# Calculated shear modulus and lattice parameter a for crystals with the rock-salt structure

For 11 crystals with the rock-salt structure, the table gives shear modulus and lattice parameter a. Everything in it was computed with SevenNet-0 in SevenNet.

```
crystal	shear modulus (GPa)	a (Å)
PbSe	18.63	6.2229
SnSe	19.45	6.0587
CaSe	24.37	5.9639
LaS	25.73	5.8769
RbF	12.60	5.7268
GeSe	39.26	5.7012
SmS	25.90	5.6686
HfGe	32.85	5.4303
LiCl	22.30	5.1369
ZrN	102.22	4.6158
TiN	144.34	4.2531
```

Going up in shear modulus, the lattice parameter a mostly goes down: a higher shear modulus tends to come with a smaller lattice parameter a. GeSe doesn't fit that tendency. Its shear modulus is higher than that of LiCl (39.26 GPa against 22.30 GPa), yet its lattice parameter a is larger (5.7012 Å against 5.1369 Å). A further case is SnSe versus RbF: with 19.45 GPa against 12.60 GPa, SnSe has a higher shear modulus, but with 6.0587 Å against 5.7268 Å, its lattice parameter a is larger. TiN has the highest shear modulus in the table (144.34 GPa), and RbF has the lowest shear modulus (12.60 GPa). Look at GeSe 39.26 GPa, SnSe 19.45 GPa, PbSe 18.63 GPa: one element changes down a group, and the shear modulus decreases every time.